For this table we took 11 crystals that contain tungsten and ran PBE calculations in GPAW to get their elastic constant C11, formation energy and bulk modulus.

| crystal | structure | C11 (GPa) | formation energy (eV/atom) | bulk modulus (GPa) |
|---|---|---|---|---|
| WMo | CsCl type | 492.6 | -0.01 | 282.4 |
| K2WCl6 | Fm-3m | 18.4 | -1.36 | 12.6 |
| TaV2W | Heusler | 313.4 | -0.01 | 214.2 |
| WO3 | P4/nmm | 325.6 | -2.16 | 144.3 |
| RuWGe2 | Heusler | 297.2 | 0.20 | 202.8 |
| W2Si3Ge | P4mm | 392.6 | -0.22 | 206.2 |
| WMoSi2Ge2 | P4mm | 359.1 | -0.20 | 188.8 |
| WP | WC type | 367.9 | -0.41 | 242.4 |
| HfWTe8 | P422 | 76.1 | -0.24 | 33.1 |
| MnWAs | P4/nmm | 210.7 | 0.16 | 207.2 |
| WS3 | ReO3 type | 218.6 | -0.02 | 96.5 |

Of all the crystals, WMo had the highest elastic constant C11, 492.6 GPa, and K2WCl6 had the lowest elastic constant C11, 18.4 GPa. As a tendency rather than a strict rule, the crystals with the higher elastic constants C11 also had the higher bulk moduli. One exception was WO3 against MnWAs. WO3 had the higher elastic constant C11 (325.6 GPa against 210.7 GPa), yet its bulk modulus was lower, 144.3 GPa against 207.2 GPa. W2Si3Ge and TaV2W broke the pattern too: W2Si3Ge had the higher elastic constant C11, 392.6 GPa against 313.4 GPa, yet its bulk modulus was lower, 206.2 GPa against 214.2 GPa.